Crystals of space group P2_1: bulk modulus, lattice parameter c and mean nearest-neighbour distance

VASP was used to calculate the bulk modulus, lattice parameter c and mean nearest-neighbour distance of 12 crystals of space group P2_1 with PBEsol, and the results were entered in the table.

| crystal | bulk modulus (GPa) | c (Å) | mean nearest-neighbour distance (Å) |
|---|---|---|---|
| TiNbNO3 | 228.69 | 5.106 | 1.96 |
| YTaO4 | 168.30 | 5.338 | 2.04 |
| HfSnS4 | 80.60 | 6.756 | 2.49 |
| ZrNbNO3 | 219.51 | 5.276 | 2.02 |
| GaRu2P | 198.34 | 4.804 | 2.34 |
| CoIrSi2 | 259.64 | 4.579 | 2.36 |
| HfWO4 | 257.63 | 5.260 | 2.05 |
| YAlGaN3 | 165.69 | 5.858 | 1.96 |
| SiCO4 | 59.03 | 6.211 | 1.46 |
| ScTaO4 | 201.72 | 5.202 | 2.01 |
| HfNbNO3 | 231.36 | 5.252 | 2.01 |
| NbInS2O2 | 71.99 | 5.808 | 2.17 |

No crystal in the table exceeded CoIrSi2 in bulk modulus, which came to 259.64 GPa, and none fell below SiCO4, at 59.03 GPa. Crystals with a higher bulk modulus tended to have a smaller lattice parameter c.

Not every crystal followed this tendency. HfWO4, with a bulk modulus of 257.63 GPa, had a higher bulk modulus than GaRu2P (198.34 GPa), yet its lattice parameter c of 5.260 Å was larger than the 4.804 Å of GaRu2P. Down the group, the bulk modulus did not change in one direction throughout: TiNbNO3 228.69 GPa, ZrNbNO3 219.51 GPa, HfNbNO3 231.36 GPa.